For 7 single layers that contain selenium we ran PBEsol calculations in GPAW 26.7.0 with local orbitals. The table shows the resulting ionisation energy and electron affinity. The geometries come from an earlier relaxation with r2SCAN.

| crystal | ionisation energy (eV) | electron affinity (eV) |
|---|---|---|
| Zr2Se3S | 6.4 | 5.688 |
| Mo2SeS3 | 5.8 | 4.286 |
| GeSn2Se6 | 5.7 | 5.302 |
| W2SeS3 | 5.6 | 3.823 |
| Bi2Se3 | 5.5 | 4.359 |
| BiSb3Te3Se3 | 5.1 | 4.546 |
| Hf4Te5Se3 | 4.8 | 4.803 |

Sorting by ionisation energy does not bring any clear order into electron affinity for this set. The electron affinity ranges from 3.823 eV for W2SeS3 up to 5.688 eV for Zr2Se3S.